For this report I calculated the minimum direct gap, effective hole mass and effective electron mass of 10 crystals that contain hafnium with LDA, using GPAW, and the results are collected in the table. The atomic positions and cell shapes come from a relaxation that I had done before with r2SCAN+D3(BJ). Unlike the other columns, the mean atomic mass comes from the formula and not from the calculations.

```
crystal            mean atomic mass (u)  minimum direct gap (eV)  hole mass (mₑ)  electron mass (mₑ)
HfSe2 (CdI2 type)                 112.1                     1.25             0.2                0.42
Hf2SnS6 (C2/m)                     74.2                     1.19             0.9                0.59
ZrHfSn2S8 (Pm)                     63.6                     1.14             0.7                0.70
HfSeS (P2/m)                       96.5                     0.64             0.3                0.41
HfSn2S6 (C2/m)                     67.6                     0.76             0.6                0.76
Hf3Se5S (R3)                      106.9                     1.15             0.3                0.45
HfSn2SeS5 (P3m1)                   72.8                     1.13             0.5                0.48
HfS2 (CdI2 type)                   80.9                     1.70             0.7                0.56
ZrHfSe3S (Cm)                      89.8                     0.38             0.2                0.43
Hf3SeS5 (R3)                       86.1                     1.31             0.7                0.54
```

Of all the crystals in the table, HfSn2S6 has the largest effective electron mass (0.76 mₑ) and HfSeS the smallest (0.41 mₑ). As far as I can see, the mean atomic mass tends to be lower where the effective electron mass is larger, with some exceptions. For HfS2 and HfSn2SeS5, the relation is reversed. The effective electron mass of HfS2 is larger (0.56 mₑ against 0.48 mₑ), but its mean atomic mass is higher (80.9 u against 72.8 u). For the 6 crystals that contain selenium, I got a mean effective electron mass of 0.46 mₑ, compared with 0.65 mₑ for all other crystals in the table.